# Crystals of space group Pmmm that contain oxygen: effective hole mass, lattice parameter c and lattice parameter b

For 7 crystals of space group Pmmm that contain oxygen we calculated effective hole mass, lattice parameter c and lattice parameter b with PBE, using Quantum ESPRESSO 7.5, and collected the results in the table.

<table>
<tr><th>crystal</th><th>hole mass (mₑ)</th><th>c (Å)</th><th>b (Å)</th></tr>
<tr><td>Si2GeSnO8</td><td>1.553</td><td>6.355</td><td>6.283</td></tr>
<tr><td>SiGe2SnO8</td><td>1.427</td><td>6.432</td><td>6.370</td></tr>
<tr><td>TiSi2SnO8</td><td>1.789</td><td>6.433</td><td>6.355</td></tr>
<tr><td>TiGeO4</td><td>1.795</td><td>6.487</td><td>6.483</td></tr>
<tr><td>Ge3SnO8</td><td>1.460</td><td>6.509</td><td>6.460</td></tr>
<tr><td>HfSi2SnO8</td><td>2.013</td><td>6.569</td><td>6.456</td></tr>
<tr><td>ZrHfTiGeO8</td><td>1.909</td><td>6.749</td><td>6.645</td></tr>
</table>

Of all entries, HfSi2SnO8 has the largest effective hole mass (2.013 mₑ) and SiGe2SnO8 the smallest effective hole mass (1.427 mₑ). The effective hole mass and the lattice parameter c tend to rise together: a larger effective hole mass usually comes with a larger lattice parameter c. TiSi2SnO8 and Ge3SnO8 go against this. The effective hole mass is 1.789 mₑ for TiSi2SnO8 and 1.460 mₑ for Ge3SnO8, while the lattice parameter c is 6.433 Å for TiSi2SnO8 and 6.509 Å for Ge3SnO8, so TiSi2SnO8 has the smaller lattice parameter c despite its larger effective hole mass. For the 3 crystals that contain titanium, the mean effective hole mass is 1.831 mₑ. For all other crystals it is 1.613 mₑ.